Each row of the table is one of 7 crystals that contain aluminium. The columns hold minimum optical phonon frequency, density of states near the Fermi level and density. These were obtained from calculations with rVV10 in the unnamed code.

```
crystal	min. optical phonon at Γ (cm⁻¹)	DOS within 0.2 eV of the Fermi level (states/eV per atom)	density (g/cm³)
AlCu (WC type)	170	0.25	5.5
AlNiCu2 (F-43m)	168	0.42	7.2
Al2CoAg (P4/mmm)	83	0.31	6.4
Al3GaSbN3 (P3m1)	40	0.14	4.4
AlPbTe3 (P-31m)	-31	0.75	6.2
AlBCS (P3m1)	-65	0.29	2.8
Al2B2SbN3 (P-6m2)	-414	0.52	3.4
```

The minimum optical phonon frequency ranges from −414 cm⁻¹ for Al2B2SbN3 to 170 cm⁻¹ for AlCu. As a rule, the density is higher in crystals whose minimum optical phonon frequency is higher. The tendency does not hold for every pair. For AlCu, the minimum optical phonon frequency is higher than for Al2CoAg (170 cm⁻¹ and 83 cm⁻¹), but the density is lower (5.5 g/cm³ and 6.4 g/cm³).

Read negative phonon frequencies as imaginary frequencies. Their presence shows that the structure is not stable in the form calculated.